# Point defects in crystals that contain zirconium: outward shift of the neighbours, defect formation energy and density of states near the Fermi level

The table below lists outward shift of the neighbours, defect formation energy and density of states near the Fermi level for 8 point defects in crystals that contain zirconium, calculated with r2SCAN in the unnamed code.

| crystal | crystal structure | defect | mean outward shift of neighbours (Å) | defect formation energy (eV) | DOS within 0.4 eV of the Fermi level (states/eV per atom) |
|---|---|---|---|---|---|
| Zr3CN | R3c | Zr vacancy, cell of 29 atoms | 0.175 | 4.3 | 0.6 |
| ZrNbN2 | P-6m2 | Nb vacancy, cell of 35 atoms | 0.127 | 3.4 | 0.4 |
| ZrTi2N3 | I4/mmm | Zr vacancy, cell of 29 atoms | 0.081 | 3.1 | 0.3 |
| Zr2HfTiSi8 | Cm | Si vacancy (site 7 of 8), cell of 35 atoms | 0.012 | 1.3 | 0.2 |
| ZrHf | WC type | Hf-on-Zr antisite, cell of 36 atoms | -0.011 | 0.0 | 0.9 |
| Zr2CN | P4/mmm | C-on-N antisite, cell of 32 atoms | -0.013 | 1.7 | 0.2 |
| ZrCo2Si2 | I4/mmm | Co-on-Si antisite, cell of 25 atoms | -0.034 | 2.4 | 0.6 |
| ZrTiSi2 | Pmc2_1 | Ti-on-Zr antisite, cell of 32 atoms | -0.051 | 0.4 | 0.4 |

The Zr vacancy in Zr3CN has the highest defect formation energy here, at 4.3 eV, and the Hf-on-Zr antisite in ZrHf the lowest, at 0.0 eV. On the whole, the defect formation energy rises with the outward shift of the neighbours: where the outward shift of the neighbours is larger, the defect formation energy is mostly higher too. The tendency does not hold for the Si vacancy in Zr2HfTiSi8 and the Co-on-Si antisite in ZrCo2Si2. Although the Si vacancy in Zr2HfTiSi8 has the larger outward shift of the neighbours, 0.012 Å compared with -0.034 Å, its defect formation energy of 1.3 eV is lower than the 2.4 eV of the Co-on-Si antisite in ZrCo2Si2.